**Calculated minimum direct gap, formation energy and volume per atom of crystals of space group C2/m**

For 10 crystals of space group C2/m, the table gives minimum direct gap, formation energy and volume per atom as calculated with rev-vdW-DF2 in VASP.

```
crystal    minimum direct gap (eV)  formation energy (eV/atom)  volume per atom (Å³)
SnBiSbTe4                      0.2                      -0.215                  33.4
SnPSe3                         0.5                      -0.201                  28.4
AlSe                           2.1                      -0.684                  25.7
Sn3Se4S2                       0.7                      -0.391                  25.3
Sn3Se2S4                       0.9                      -0.450                  24.2
CdSn3S4                        0.6                      -0.546                  23.9
PtSn2S6                        1.4                      -0.523                  21.5
PtSnS4                         1.2                      -0.511                  21.1
W2TeS3                         1.3                      -0.713                  19.8
B3PN2                          1.1                      -0.578                  11.0
```

AlSe shows the largest minimum direct gap here (2.1 eV), SnBiSbTe4 the smallest (0.2 eV). On the whole, the crystals with a higher formation energy are those with a smaller minimum direct gap, with some exceptions. Against the trend, the minimum direct gap of Sn3Se2S4 (0.9 eV) is larger than that of CdSn3S4 (0.6 eV), even though the formation energy of Sn3Se2S4 is higher, -0.450 eV/atom against -0.546 eV/atom. Likewise, PtSn2S6 has a higher formation energy than B3PN2 (-0.523 eV/atom vs. -0.578 eV/atom), and still the minimum direct gap of PtSn2S6, 1.4 eV, is larger than that of B3PN2, 1.1 eV. Taking the 7 crystals that contain tin as one group, their mean minimum direct gap is 0.8 eV, against 1.5 eV for the rest.